**Crystals of space group P4/nmm that contain nitrogen: lattice parameter a and density**

For 9 crystals of space group P4/nmm that contain nitrogen we list here the lattice parameter a and density, which were obtained from calculations with PET-OMAD-S, carried out in UPET. Of the quantities in the table, only the mean atomic mass is not a calculated result, being given by the formula of each crystal.

\begin{tabular}{lrrr}
\hline
crystal & a (Å) & mean atomic mass (u) & density (g/cm³) \\
\hline
InAlN2 & 3.12 & 42.5 & 6.628 \\
TaVN & 3.05 & 82.0 & 12.010 \\
NbCrN & 3.01 & 53.0 & 8.040 \\
Nb2CN & 3.12 & 53.0 & 8.136 \\
CaSiBN & 3.56 & 23.2 & 3.090 \\
TaNbN & 3.10 & 96.0 & 12.306 \\
BaZrN2 & 4.14 & 64.1 & 5.966 \\
ZrTaN & 3.06 & 95.4 & 10.896 \\
CaSnBN & 4.08 & 45.9 & 4.480 \\
\hline
\end{tabular}

The lattice parameter a broadly moves against the density, so that crystals whose density is higher tend to have a lattice parameter a that is smaller. Compare TaNbN and NbCrN. Although the density of TaNbN is higher (12.306 g/cm³ against 8.040 g/cm³), its lattice parameter a (3.10 Å) is larger than the 3.01 Å of NbCrN. The largest lattice parameter a in the table belongs to BaZrN2 and the smallest to NbCrN, the two values being 4.14 Å and 3.01 Å.